## Films with (001) faces that contain oxygen: mean nearest-neighbour distance and surface energy

Each row of the table is one of 9 films with (001) faces that contain oxygen, and the columns give its mean nearest-neighbour distance and surface energy. The numbers were calculated in MACE with MACE-MPA-0+D3(BJ).

| crystal | crystal structure | film | mean nearest-neighbour distance (Å) | surface energy (J/m²) |
|---|---|---|---|---|
| GeSnO4(001) | P2_1/c | 7.7 Å | 1.8907 | 1.639 |
| GeO2(001) | P4_12_12 | 18.0 Å | 1.7455 | 1.497 |
| Al2O3(001) | C2/m | 16.5 Å | 1.7784 | 1.750 |
| TaAlO4(001) | P2/c | 7.4 Å | 1.8740 | 1.666 |
| LuVO4(001) | I4_1/a | 11.0 Å | 1.8345 | 0.999 |
| SnSO(001) | P2_13 | 5.7 Å | 2.1711 | 0.695 |
| SiGeO4(001) | P2_1/c | 9.4 Å | 1.7428 | 2.009 |
| LaScO3(001) | Pnma | 5.6 Å | 2.0967 | 1.445 |
| Sc2TaNbO8(001) | Immm | 10.3 Å | 1.9945 | 0.837 |

SnSO(001) has the largest mean nearest-neighbour distance in the table, at 2.1711 Å. The smallest mean nearest-neighbour distance belongs to SiGeO4(001), at 1.7428 Å. The surface energy and the mean nearest-neighbour distance mostly move in opposite directions: a higher surface energy usually comes with a smaller mean nearest-neighbour distance. GeSnO4(001) and LuVO4(001) go against this tendency. GeSnO4(001) has the higher surface energy of the two (1.639 J/m² against 0.999 J/m²), yet its mean nearest-neighbour distance (1.8907 Å) is larger than that of LuVO4(001) (1.8345 Å).